**Films with (10-10) faces: ionisation energy, electron affinity and band gap**

The values in the table come from r2SCAN calculations in VASP and give the ionisation energy, electron affinity and band gap of 7 films with (10-10) faces. A relaxation with PBE provides the crystal structures used here.

| crystal | crystal structure | film | ionisation energy (eV) | electron affinity (eV) | band gap (eV) |
|---|---|---|---|---|---|
| BP(10-10) | wurtzite | 16.6 Å | 5.1 | 4.42 | 0.649 |
| SiGe3(10-10) | P6_3mc | 10.4 Å, H-capped | 4.6 | 3.58 | 1.020 |
| CdTe(10-10) | wurtzite | 16.2 Å | 5.6 | 4.09 | 1.481 |
| CdSe(10-10) | wurtzite | 7.6 Å | 6.0 | 4.28 | 1.702 |
| Si5PbC6(10-10) | P31m | 14.4 Å | 6.1 | 4.27 | 1.809 |
| Li3Al2GaO6(10-10) | P31m | 4.6 Å | 6.3 | 3.51 | 2.777 |
| LiCl(10-10) | wurtzite | 10.2 Å | 7.8 | 1.35 | 6.490 |

In most cases, a crystal with a larger band gap also has a higher ionisation energy. SiGe3(10-10) and BP(10-10) go against this tendency: SiGe3(10-10) has the larger band gap (1.020 eV against 0.649 eV), yet its ionisation energy is lower (4.6 eV against 5.1 eV). The band gap is largest for LiCl(10-10), at 6.490 eV, and smallest for BP(10-10), at 0.649 eV.